## Crystals of four elements: net spin moments per atom

The unnamed code was used with HSEsol to calculate net spin moments per atom. The calculations cover 13 crystals of four elements. The table below gives the results. Structure relaxation was done in a separate step with PBE. Unlike the other values, the mean atomic mass requires no calculation. The formula determines it.

| crystal | structure | mean atomic mass (u) | net moment per atom (μB) |
|---|---|---|---|
| BaHfFe2O6 | P4/mmm | 52.4 | 1.000 |
| NiBiSO2 | P4mm | 66.3 | 0.201 |
| ErTlTeSe | R3m | 144.6 | 0.704 |
| Hf2TiNbO8 | C2/m | 52.1 | 0.083 |
| FeCuRh2F12 | P-1 | 34.6 | 0.438 |
| BaRu2PbO6 | Imm2 | 64.3 | 0.400 |
| MgMnRh4O8 | F-43m | 44.2 | 0.357 |
| HfRuPb2O6 | C2/m | 79.0 | 0.200 |
| GaInCuO4 | R3m | 44.6 | 0.143 |
| Ta2VMoO8 | Cm | 53.1 | 0.250 |
| La4NiS6O | P6_3mc | 68.6 | 0.167 |
| Zr2TiCrN4 | P2/m | 42.3 | 0.000 |
| Gd2AlGaO6 | R-3 | 50.7 | 1.400 |

The net spin moment per atom is largest for Gd2AlGaO6 (1.400 μB) and smallest for Zr2TiCrN4 (0.000 μB). No clear tendency links the mean atomic mass to the net spin moment per atom in these data. BaHfFe2O6 and Hf2TiNbO8 have nearly the same mean atomic mass, 52.4 u and 52.1 u. Their net spin moment per atom differs clearly, with 1.000 μB for BaHfFe2O6 and 0.083 μB for Hf2TiNbO8.